# Computed work function, density of states near the Fermi level, mean nearest-neighbour distance and surface energy for films that contain tungsten

Here we collect work function, density of states near the Fermi level, mean nearest-neighbour distance and surface energy of 15 films that contain tungsten, each value calculated with r2SCAN using VASP.

| crystal | crystal structure | film | work function (eV) | DOS within 0.2 eV of the Fermi level (states/eV per atom) | mean nearest-neighbour distance (Å) | surface energy (J/m²) |
|---|---|---|---|---|---|---|
| TiWO4(100) | Pmn2_1 | 7.1 Å | 3.56 | 0.39 | 1.8811 | 1.603 |
| HfWC(11-20) | P3m1 | 6.2 Å | 3.41 | 0.59 | 2.0976 | 3.201 |
| WN(11-20) | WC type | 10.0 Å | 4.48 | 0.41 | 2.1476 | 1.854 |
| CoWP(001) | Pnma | 6.7 Å | 4.26 | 0.55 | 2.2346 | 2.591 |
| WAs(110) | I4_1md | 4.7 Å | 4.95 | 0.41 | 2.5221 | 1.064 |
| NbWSi2Ge2(100) | C2/m | 4.1 Å | 4.50 | 0.72 | 2.5274 | 1.692 |
| TaWMoSi6(100) | Fmm2 | 9.1 Å | 4.17 | 0.53 | 2.5557 | 2.289 |
| IrW(100) | Pmma | 4.4 Å | 4.93 | 0.83 | 2.5852 | 2.701 |
| CuPt2W(110) | P4/mmm | 3.9 Å | 5.06 | 0.80 | 2.6031 | 2.385 |
| Cs2WCl6(110) | Fm-3m | 7.2 Å | 4.19 | 1.60 | 2.6348 | 0.131 |
| W3Mo4(110) | C2/m | 12.9 Å | 4.36 | 0.63 | 2.6449 | 3.350 |
| ReW2(001) | Fmmm | 13.3 Å | 4.98 | 0.87 | 2.6681 | 3.583 |
| W5Mo(100) | C2/m | 18.9 Å | 4.18 | 0.62 | 2.7013 | 4.347 |
| NbW3(010) | Cmmm | 6.8 Å | 4.79 | 0.95 | 2.7265 | 3.340 |
| NbW(010) | Cmmm | 9.1 Å | 4.68 | 0.79 | 2.7327 | 2.791 |

We see a general tendency for a higher density of states near the Fermi level to go with a larger mean nearest-neighbour distance. Not every pair follows the pattern. For IrW(100) and W5Mo(100), the densities of states near the Fermi level are 0.83 states/eV per atom and 0.62 states/eV per atom, so IrW(100) has the higher density of states near the Fermi level, yet the mean nearest-neighbour distances are 2.5852 Å and 2.7013 Å, and the mean nearest-neighbour distance of IrW(100) is the smaller one. The comparison of Cs2WCl6(110) with NbW(010) yields a further exception. Here Cs2WCl6(110) shows the higher density of states near the Fermi level, 1.60 states/eV per atom against 0.79 states/eV per atom for NbW(010), and still its mean nearest-neighbour distance is smaller, namely 2.6348 Å rather than 2.7327 Å.